For 11 crystals that contain cadmium, the longitudinal speed of sound, Young's modulus and transverse speed of sound were calculated with PW91. The calculations were run in SIESTA 5.4.2, and the results are collected in the table below. The mean atomic mass is determined by the formula and does not depend on the calculations.

```
crystal   structure  longitudinal speed of sound (km/s)  Young's modulus (GPa)  transverse speed of sound (km/s)  mean atomic mass (u)
ZnCd2Te3      I-4m2                                2.98                  30.05                               1.4                   112
MgCdTe2        P3m1                                3.38                  31.26                               1.6                    98
HgCdTe2        P3m1                                2.93                  36.34                               1.4                   142
Cd2SeS         P3m1                                3.79                  38.45                               1.7                    84
HgCdSe2        P3m1                                3.32                  38.80                               1.5                   118
CdSe       wurtzite                                3.63                  40.75                               1.7                    96
MgCdAsCl      P-6m2                                4.10                  42.31                               2.0                    62
ZnCd2Se3      I-4m2                                3.75                  46.17                               1.8                    88
ZnCd2S3       I-4m2                                4.48                  56.62                               2.2                    64
CdSe      rock salt                                3.92                  77.79                               2.1                    96
CdO       rock salt                                5.09                 140.14                               2.6                    64
```

The Young's modulus ranges from 30.05 GPa for ZnCd2Te3 to 140.14 GPa for CdO. Where the Young's modulus is higher, the transverse speed of sound is mostly higher too. The tendency does not hold for HgCdTe2 and MgCdTe2: HgCdTe2 has the higher Young's modulus, 36.34 GPa against 31.26 GPa, but a lower transverse speed of sound, 1.4 km/s against 1.6 km/s. The mean Young's modulus is 32.55 GPa for the 3 crystals that contain tellurium. It is 60.13 GPa for all other crystals in the table. In the sequence ZnCd2S3 56.62 GPa, ZnCd2Se3 46.17 GPa, ZnCd2Te3 30.05 GPa, each replacement down the group lowers the Young's modulus.